The table below lists the density, effective electron mass and minimum direct gap of 8 crystals that contain gallium, which I calculated with r2SCAN+D3(BJ) in GPAW.

| crystal | structure | density (g/cm³) | electron mass (mₑ) | minimum direct gap (eV) |
|---|---|---|---|---|
| GaIn3Te4 | Pm | 5.62 | 0.127 | 0.6 |
| GaN | zinc blende | 5.99 | 0.169 | 2.2 |
| Ga2TeSe | Cm | 5.23 | 0.220 | 1.5 |
| GaIn3Te4 | P3m1 | 5.60 | 0.109 | 0.6 |
| Ga6In2Te3Se5 | P3m1 | 5.30 | 0.134 | 0.9 |
| GaInS2 | P-6m2 | 4.33 | 0.196 | 1.5 |
| GaInS2 | P-3m1 | 4.33 | 0.202 | 1.5 |
| Ga2TeS2 | I4_1md | 4.33 | 0.402 | 2.6 |

If I compare two crystals from the table, the one with the higher density more often than not has the smaller effective electron mass. Compare GaN and GaIn3Te4 (P3m1). The density is 5.99 g/cm³ for GaN and 5.60 g/cm³ for GaIn3Te4 (P3m1), the effective electron mass 0.169 mₑ and 0.109 mₑ. Here the crystal with the higher density has the larger effective electron mass, contrary to the trend.